### Substitution energy and change in volume per atom of copper-doped crystals

The substitution energy and change in volume per atom of 7 copper-doped crystals fill the table below. None of these numbers is measured. UPET 0.3.1 computes them all with PET-OMat-S.

```
crystal     crystal structure                                                                defect  substitution energy (eV)  change in volume (%)
Ti3Au                   Pm-3n                                            Cu-doped, cell of 32 atoms                      1.32                −0.732
Ta3Au                   Pm-3n                                            Cu-doped, cell of 32 atoms                      0.62                −0.750
Mg3Zn2CdO6               P31m                                            Cu-doped, cell of 36 atoms                      2.56                −0.238
NbRu3                  P4/mmm   Cu-doped, −1.6% biaxial strain in the (001) plane, cell of 32 atoms                      0.11                −0.214
CsCo2As2               I4/mmm                                            Cu-doped, cell of 25 atoms                      0.93                 1.819
Mg4CdO5                  I4/m                                            Cu-doped, cell of 40 atoms                      0.82                −2.022
MgZnSe2                P6_3mc  Cu-doped, +1.2% biaxial strain in the (0001) plane, cell of 32 atoms                      2.50                −0.723
```

The largest change in volume per atom belongs to Cu-doped CsCo2As2 (1.819 %) and the smallest to Cu-doped Mg4CdO5 (−2.022 %). Knowing the substitution energy of a crystal here tells us little about its change in volume per atom.